For 9 crystals of space group P6_3/mmc that contain fluorine, the formation energy and lattice parameter a listed here were calculated with PBE+U, using VASP 6.6.1. Unlike the other columns, the mean atomic mass comes from the formula, not from the calculations.

| crystal | formation energy (eV/atom) | mean atomic mass (u) | a (Å) |
|---|---|---|---|
| Rb3V2F9 | -3.187 | 37.80 | 6.170 |
| K3Mn2NiF9 | -2.891 | 30.46 | 5.975 |
| Cs3MnNi2F9 | -2.757 | 49.47 | 6.196 |
| K3FeCo2F9 | -2.700 | 30.80 | 5.961 |
| Rb3FeCo2F9 | -2.697 | 40.07 | 6.062 |
| Cs3FeCo2F9 | -2.674 | 49.56 | 6.235 |
| CsK2Co2F9 | -2.608 | 35.71 | 6.172 |
| CsRb2Ni2F9 | -2.458 | 42.30 | 6.213 |
| CsK2Ni2F9 | -2.444 | 35.68 | 6.110 |

A higher mean atomic mass is, for the most part, accompanied by a larger lattice parameter a. One exception is Rb3FeCo2F9: its mean atomic mass is higher than that of CsK2Co2F9 (40.07 u against 35.71 u), yet its lattice parameter a, 6.062 Å, is smaller than that of CsK2Co2F9, 6.172 Å.

Down the series K3FeCo2F9 5.961 Å, Rb3FeCo2F9 6.062 Å, Cs3FeCo2F9 6.235 Å, the lattice parameter a rises at each step. Between K3FeCo2F9 and Cs3FeCo2F9 lies the full spread in lattice parameter a, from 5.961 Å to 6.235 Å. The 5 crystals that contain caesium have a mean lattice parameter a of 6.185 Å, the others one of 6.042 Å.